For this table we calculated the elastic constant C33, elastic constant C13, bulk modulus and shear modulus of 7 crystals that contain tantalum, using PET-OMat-S as implemented in UPET 0.3.1.

```
crystal             C33 (GPa)  C13 (GPa)  bulk modulus (GPa)  shear modulus (GPa)
TiTaSi2 (P4/mmm)          324         41                 133                40.62
TaNbGaCo3 (P-6m2)         340        136                 196                84.89
TiTaO4 (P-42_1m)          357        142                 205                90.24
Ta2Nb2CN3 (P4/mmm)        603        147                 297                98.07
HfTaVC3 (P3m1)            480        156                 267               184.24
TaAlRhRu (P4mm)           266        189                 210                71.56
Ta2Mo4CN5 (P3m1)          712        220                 331               196.34
```

The shear modulus spans from 40.62 GPa for TiTaSi2 up to 196.34 GPa for Ta2Mo4CN5. There is a general trend in the table for the shear modulus to be higher where the elastic constant C33 is higher. One exception is TiTaSi2. Its elastic constant C33 is higher than that of TaAlRhRu (324 GPa against 266 GPa), yet its shear modulus is lower (40.62 GPa against 71.56 GPa). Grouping the rows helps here: the crystals that contain carbon, 3 in all, have a mean shear modulus of 159.55 GPa, and the others have a mean of 71.83 GPa.